Films that contain phosphorus and their ionisation energy, minimum direct gap, electron affinity and surface energy

The table we put together listed the ionisation energy, minimum direct gap, electron affinity and surface energy of 14 films that contain phosphorus, all calculated with r2SCAN in GPAW.

```
crystal,crystal structure,film,ionisation energy (eV),minimum direct gap (eV),electron affinity (eV),surface energy (J/m²)
OsP2(010),Pnnm,14.7 Å,5.6,0.787,4.8,2.0
PdP2(100),C2/c,5.9 Å,5.1,0.291,4.9,1.0
Al2AsP(11-20),R3m,7.9 Å,5.8,1.906,4.2,0.9
Al5AsP4(100),Imm2,3.9 Å,6.2,2.716,3.6,0.8
CaCd2P2(11-20),P-3m1,4.3 Å,4.8,1.431,3.4,0.8
AlIn2AsP2(010),Cm,10.3 Å,5.5,1.708,4.1,0.7
AlSiP3(001),Pnma,9.1 Å,5.4,0.761,4.9,0.7
In3SbP2(010),Imm2,19.3 Å,4.8,0.633,4.1,0.7
Al4As3P(010),Cm,4.0 Å,6.0,2.567,3.6,0.7
BPS4(100),I-4,7.9 Å,5.8,2.406,3.5,0.6
Sr3P4(010),Fdd2,8.6 Å,3.3,1.274,2.0,0.6
Ba2PCl(11-20),R-3m,4.6 Å,3.0,1.670,1.4,0.5
BaCd2P2(10-11),P-3m1,3.4 Å,4.0,1.558,2.4,0.5
BiPO4(100),Cmcm,10.5 Å,7.6,3.800,3.9,0.5
```

Crystals whose minimum direct gap was larger usually had an ionisation energy that was higher as well, with some exceptions. One exception was Ba2PCl(11-20) against PdP2(100). Ba2PCl(11-20) had the larger minimum direct gap (1.670 eV against 0.291 eV), yet its ionisation energy was lower, 3.0 eV against 5.1 eV. For ionisation energy, the range ran from 3.0 eV for Ba2PCl(11-20) up to 7.6 eV for BiPO4(100).